Point defects in crystals that contain lithium compared by gap between filled and empty levels, maximum atomic spin moment, distance to the site's neighbours and change in volume per atom

The table covers 9 point defects in crystals that contain lithium. For each one it lists the gap between filled and empty levels, maximum atomic spin moment, distance to the site's neighbours and change in volume per atom, as calculated in the unnamed plane-wave code with r2SCAN.

| crystal | crystal structure | defect | gap between filled and empty levels (eV) | max. spin moment of an atom (μB) | mean distance to neighbours (Å) | change in volume (%) |
|---|---|---|---|---|---|---|
| Li3BiO4 | P2/c | 6.25% F | 0.2 | 0.250 | 2.2205 | 1.8 |
| NaLiNb2O6 | R3 | N-doped, cell of 40 atoms | 1.0 | 0.617 | 2.2044 | 0.5 |
| LiO | P6_3/mmc | Co-doped, cell of 72 atoms | 0.8 | 1.919 | 2.0854 | 0.2 |
| Li4HN | I4_1/a | O-doped, cell of 24 atoms | 0.0 | 0.024 | 2.0540 | -0.5 |
| LiTaO3 | R3c | 25% Ga | 0.2 | 0.612 | 1.9763 | -0.5 |
| LiNbO3 | R-3 | Ru-doped, cell of 40 atoms | 1.8 | 1.665 | 1.9670 | -0.9 |
| Li2TiF6 | P4_2/mnm | Fe-doped, cell of 36 atoms | 0.4 | 3.160 | 1.8368 | -0.3 |
| Li2PNO2 | Cmc2_1 | 12.5% C | 1.8 | 0.370 | 1.7230 | 1.1 |
| Li2CrO4 | Cmcm | 25% V | 0.0 | 0.258 | 1.7083 | 0.7 |

The distance to the site's neighbours runs from 1.7083 Å for Li2CrO4 with 25% V up to 2.2205 Å for Li3BiO4 with 6.25% F. If you look for a link between distance to the site's neighbours and maximum atomic spin moment in these data, you will not find a clear one.